Listed are 8 crystals that contain zinc with their mean nearest-neighbour distance, band gap, formation energy and density, all calculated with PBE+D3 as implemented in CP2K 2026.2.

| crystal | mean nearest-neighbour distance (Å) | band gap (eV) | formation energy (eV/atom) | density (g/cm³) |
|---|---|---|---|---|
| MgZnCdO3 (Cm) | 2.02 | 0.863 | -1.69 | 5.12 |
| Zn4CdTeS4 (R3m) | 2.40 | 0.000 | -0.74 | 4.69 |
| La6ZnSiC2 (P4/mmm) | 2.78 | 0.000 | -0.11 | 5.81 |
| Zn4In2CuAgSe8 (Amm2) | 2.48 | 0.321 | -0.59 | 5.48 |
| Zn3CdHg2Te6 (Cm) | 2.71 | 0.242 | -0.29 | 6.40 |
| Zn3CdHg2Se6 (Cm) | 2.52 | 0.145 | -0.48 | 6.34 |
| ZnSn3 (P6_3/mmc) | 3.23 | 0.000 | 0.11 | 6.94 |
| LaZn2 (Imma) | 2.78 | 0.000 | -0.33 | 6.91 |

The density tends to follow the mean nearest-neighbour distance: a larger mean nearest-neighbour distance usually comes with a higher density. La6ZnSiC2 and Zn3CdHg2Te6 go against this tendency: La6ZnSiC2 has the larger mean nearest-neighbour distance (2.78 Å against 2.71 Å), yet its density is lower (5.81 g/cm³ against 6.40 g/cm³).